We report the formation energy, effective electron mass and maximum zone-centre phonon frequency without LO shift of 11 crystals of space group I-4m2. Every value results from a calculation with PBEsol in VASP.

```
crystal	formation energy (eV/atom)	electron mass (mₑ)	max. phonon at Γ, no LO shift (cm⁻¹)
Al2Ga2InAs5	-0.323	0.048	373.71
AlSnBrN2	-0.250	0.072	826.40
Zn3Se2S	-0.707	0.115	294.83
MgZn2S3	-1.003	0.194	385.41
Y2TeSe2	-1.476	0.216	225.90
Cd2PbS3	-0.481	0.287	270.78
NaLu2AgO4	-2.635	0.315	455.27
TiSiSn2O8	-2.197	0.432	917.54
LuScTa2O8	-3.100	1.154	960.17
Y2H2C	-0.194	1.592	1525.30
Sc2H2C	-0.240	2.041	1655.85
```

With 1655.85 cm⁻¹, Sc2H2C reaches the highest maximum zone-centre phonon frequency without LO shift of the set. Y2TeSe2 marks the other end with 225.90 cm⁻¹. A higher maximum zone-centre phonon frequency without LO shift mostly goes with a larger effective electron mass in this set.

The trend does not hold for AlSnBrN2 and Cd2PbS3. Although the maximum zone-centre phonon frequency without LO shift of AlSnBrN2 is higher (826.40 cm⁻¹ against 270.78 cm⁻¹), its effective electron mass is smaller (0.072 mₑ against 0.287 mₑ). The 3 crystals that contain sulfur have a mean maximum zone-centre phonon frequency without LO shift of 317.01 cm⁻¹, and the remaining ones a mean maximum zone-centre phonon frequency without LO shift of 867.52 cm⁻¹.